The table covers 7 selenium vacancies in crystals that contain selenium. Each row gives the maximum shift of a host atom and outward shift of the neighbours as calculated with Stillinger-Weber in LAMMPS 22 Jul 2025.

| crystal | crystal structure | defect | max. shift of a host atom (Å) | mean outward shift of neighbours (Å) |
|---|---|---|---|---|
| CdHgTeSe | P3m1 | Se vacancy, cell of 35 atoms | 1.6 | -0.43 |
| Zn3Hg2Se5 | R3m | Se vacancy (site 2 of 5), cell of 29 atoms | 0.1 | -0.11 |
| Zn2Cd3Se2S3 | R3m | Se vacancy (next to 3 Cd and 1 Zn), cell of 29 atoms | 0.1 | -0.09 |
| Cd2SeS | P-4m2 | Se vacancy, cell of 31 atoms | 0.0 | -0.03 |
| ZnSe | zinc blende | Se vacancy, cell of 31 atoms | 0.0 | -0.02 |
| ZnCdSe2 | P-4m2 | Se vacancy, cell of 31 atoms | 0.1 | -0.01 |
| Hg2SeS | P3m1 | Se vacancy, −0.75% biaxial strain in the (0001) plane, cell of 35 atoms | 0.0 | 0.01 |

The maximum shift of a host atom and the outward shift of the neighbours tend to move in opposite directions in this table. The Se vacancy in ZnCdSe2 and the Se vacancy in Cd2SeS go against this: the maximum shift of a host atom of the Se vacancy in ZnCdSe2 is larger (0.1 Å against 0.0 Å), yet its outward shift of the neighbours is larger (-0.01 Å against -0.03 Å). Averaged over the 3 entries that contain mercury, the outward shift of the neighbours is -0.18 Å. The remaining crystals average -0.04 Å.